### A table of refractive indices at 193 nm for crystals that contain indium

Using PBEsol in GPAW, we calculated the refractive indices at 193 nm of 14 crystals that contain indium, and the results are listed below. The mean atomic mass is not a calculated result. It follows directly from the formula.

```
crystal     structure  refractive index at 193 nm  mean atomic mass (u)
Li2GaInS4       I-42m                       2.454                    41
Sc2In2P3F3         C2                       1.422                    47
TaNbIn2O8          P2                       1.846                    53
GaInCu2S4       I-42m                       1.962                    55
CuInS2          I-42d                       2.110                    61
Ga2InAgS4        I4/m                       1.879                    61
GaInS2         I4/mcm                       1.764                    62
GaInAg2S4       I-42m                       2.259                    66
GaInAu2S4       I-42m                       1.988                    88
In3SbAsP           Pm                       0.866                    95
ZnIn2SnSb4      I-42m                       0.749                   113
ZnIn2SnSb4       Pmm2                       0.722                   113
ZnIn2SnSb4       Amm2                       0.749                   113
In3Os        P4_2/mnm                       0.909                   134
```

The highest refractive index at 193 nm in the table belongs to Li2GaInS4 (2.454). The lowest refractive index at 193 nm belongs to ZnIn2SnSb4 (Pmm2) (0.722). A higher mean atomic mass mostly comes with a lower refractive index at 193 nm in this table, though not in every case. Exceptions exist. Take GaInAg2S4: its mean atomic mass, 66 u, is higher than that of Sc2In2P3F3, 47 u. Yet its refractive index at 193 nm, 2.259, is higher than that of Sc2In2P3F3, 1.422.